Maximum atomic spin moments of crystals that contain europium

This table covers 6 crystals that contain europium. Listed are maximum atomic spin moments, calculated at the PBE+D3(BJ)+U level with VASP. Crystal structures were relaxed beforehand with PBEsol. The mean atomic mass column is derived from the formula and was not calculated.

```
crystal      structure  max. spin moment of an atom (μB)  mean atomic mass (u)
Eu3Zn6As4P2       C2/m                             6.715                 80.65
EuZn2As2         P-3m1                             6.719                 86.51
EuIn2As2      P6_3/mmc                             6.730                106.29
EuZn2P2          P-3m1                             6.704                 68.93
EuB6             Pm-3m                             6.683                 30.97
SrEu              Cmmm                             6.837                119.79
```

At the top of the maximum atomic spin moment range is SrEu with 6.837 μB. At the bottom is EuB6 with 6.683 μB. The ranking by maximum atomic spin moment matches the ranking by mean atomic mass without exception.